Films that contain chlorine: calculated electron affinity, band gap and ionisation energy

The table below lists the electron affinity, band gap and ionisation energy of 10 films that contain chlorine, calculated at the HSE06@PBE level with GPAW. The geometries were taken from earlier relaxations performed with PBEsol.

```
crystal          crystal structure                     film  electron affinity (eV)  band gap (eV)  ionisation energy (eV)
BaCl2(001)                    Pnma                    4.7 Å                   1.637            7.1                    8.76
Cs2SnCl6(111)                Fm-3m                   17.9 Å                   3.747            4.1                    7.85
NaClO3(001)                 P2_1/m                   18.7 Å                   1.062            6.8                    7.85
CaCl2(001)                       –  10 Å, Ca at the surface                   1.411            6.4                    7.80
GaCl2(001)                    Pnna                   14.2 Å                   2.944            4.7                    7.67
K4NaCl5(001)                  I4/m                    6.1 Å                   1.085            6.2                    7.29
Ag2BrCl(11-20)                R-3m                    5.9 Å                   4.399            2.1                    6.50
Ba2Ca3Cl10(001)                  –  10 Å, Ba at the surface                   0.994            5.3                    6.32
Cs5RbCl6(10-10)              P-3m1                    4.2 Å                   1.139            4.8                    5.92
AgBi2S3Cl(010)              P2_1/m                    9.9 Å                   3.846            2.1                    5.92
```

Across the table, the band gap generally runs opposite to the electron affinity: where the electron affinity is larger, the band gap is usually smaller. For BaCl2(001) and Ba2Ca3Cl10(001) the tendency does not hold. With 1.637 eV, the electron affinity of BaCl2(001) is larger than the 0.994 eV of Ba2Ca3Cl10(001), yet its band gap, 7.1 eV, is larger than 5.3 eV. The largest electron affinity in the table is found for Ag2BrCl(11-20), at 4.399 eV, and the smallest for Ba2Ca3Cl10(001), at 0.994 eV.